### Crystals of three elements: calculated mean nearest-neighbour distance and formation energy

Here we present mean nearest-neighbour distance and formation energy for 16 crystals of three elements, all calculated with PBE+D3(BJ) in VASP 6.6.1.

| crystal | mean nearest-neighbour distance (Å) | formation energy (eV/atom) |
|---|---|---|
| Nb2Te3Se (P3m1) | 2.7221 | -0.540 |
| AuHg3O2 (Pmma) | 2.2123 | -0.074 |
| Sn2SeS3 (P-6m2) | 2.6749 | -0.215 |
| Cu3BiP (Pmm2) | 2.3809 | 0.174 |
| MoSnSe4 (P-3m1) | 2.6461 | -0.296 |
| B2SbAs3 (P-6m2) | 2.2006 | 0.423 |
| NbMoS4 (P2/m) | 2.4308 | -0.929 |
| CsNaS (P4/nmm) | 3.0643 | -1.198 |
| Bi3SbSe6 (R3m) | 2.8852 | -0.365 |
| Ti3MoS8 (P-6m2) | 2.4155 | -1.185 |
| TaSbF8 (Cmmm) | 1.9654 | -2.674 |
| AlIn2N3 (P3m1) | 2.0512 | -0.200 |
| ZrTeSe (R3m) | 2.7675 | -0.985 |
| Sn2TeSe3 (Pmn2_1) | 2.6923 | -0.180 |
| Cd2Sb2Te5 (P-3m1) | 3.0031 | -0.203 |
| Hg3Te2Se (P3m1) | 2.7558 | -0.098 |

Among these crystals, CsNaS has the largest mean nearest-neighbour distance (3.0643 Å) and TaSbF8 the smallest (1.9654 Å). Here the mean nearest-neighbour distance and the formation energy appear largely unrelated. A similar mean nearest-neighbour distance does not mean a similar formation energy: Cu3BiP and Ti3MoS8 have 2.3809 Å and 2.4155 Å, but 0.174 eV/atom and -1.185 eV/atom.